Films with (100) faces: surface energy, net spin moment per atom, work function and density of states near the Fermi level

The table holds calculated surface energy, net spin moment per atom, work function and density of states near the Fermi level. It covers 10 films with (100) faces. The calculations used PBEsol in VASP 6.6.1.

| crystal | crystal structure | film | surface energy (J/m²) | net moment per atom (μB) | work function (eV) | DOS within 0.2 eV of the Fermi level (states/eV per atom) |
|---|---|---|---|---|---|---|
| Mn2Ga5(100) | P4/mbm | 13.0 Å | 1.4 | 0.654 | 4.262 | 0.4 |
| TiVO4(100) | I-4m2 | 3.7 Å | 0.5 | 0.103 | 4.737 | 0.6 |
| MnP(100) | Pnma | 5.2 Å | 2.8 | 1.078 | 4.933 | 0.7 |
| CrFeAs(100) | P4/nmm | 3.6 Å | 1.8 | 0.953 | 4.677 | 0.7 |
| ThFe2Si2(100) | I4/mmm | 4.0 Å | 2.2 | 0.325 | 4.238 | 0.7 |
| Mn2PtRuP2(100) | Pmn2_1 | 3.6 Å | 1.9 | 1.274 | 4.602 | 0.7 |
| MnCoAs(100) | Pmm2 | 8.8 Å | 1.6 | 1.082 | 4.276 | 0.9 |
| CoCu2(100) | C2/m | 18.4 Å | 2.2 | 0.478 | 5.043 | 1.0 |
| CoNiCu2(100) | I-4m2 | 7.1 Å | 2.2 | 0.550 | 4.820 | 1.2 |
| Ni5Pd2(100) | C2/m | 8.0 Å | 2.5 | 0.610 | 4.752 | 1.8 |

Sorting by net spin moment per atom gives no clear order in the work function. Of the crystals listed, 4 contain manganese. Mean net spin moment per atom: 1.022 μB. Mean for the remainder: 0.503 μB.